Table of minimum direct gaps for crystals that contain oxygen

This page collects the minimum direct gaps of 9 crystals that contain oxygen, as calculated with PBE in VASP. For the structures, we used geometries relaxed with LDA. The column for mean atomic mass is derived from the formula alone and is not a calculated result.

| crystal | structure | mean atomic mass (u) | minimum direct gap (eV) |
|---|---|---|---|
| CaHfO2F2 | R3m | 48.09 | 5.66 |
| MgZn3Cd2O6 | P3m1 | 45.10 | 0.29 |
| InAsO4 | Cmcm | 42.29 | 2.08 |
| LaYSc2O6 | P-3m1 | 41.37 | 3.35 |
| VInO4 | Cmcm | 38.29 | 3.26 |
| GeO2 | P6_222 | 34.88 | 3.30 |
| MnCo2O4 | spinel | 33.83 | 0.55 |
| MgZnGe2O6 | R3 | 33.09 | 3.37 |
| Sc2ZnSiO6 | I4/m | 27.94 | 2.21 |

Knowing the mean atomic mass of a crystal in this table tells one little about its minimum direct gap. CaHfO2F2 has the largest minimum direct gap in the table, at 5.66 eV, while MgZn3Cd2O6 has the smallest minimum direct gap, at 0.29 eV.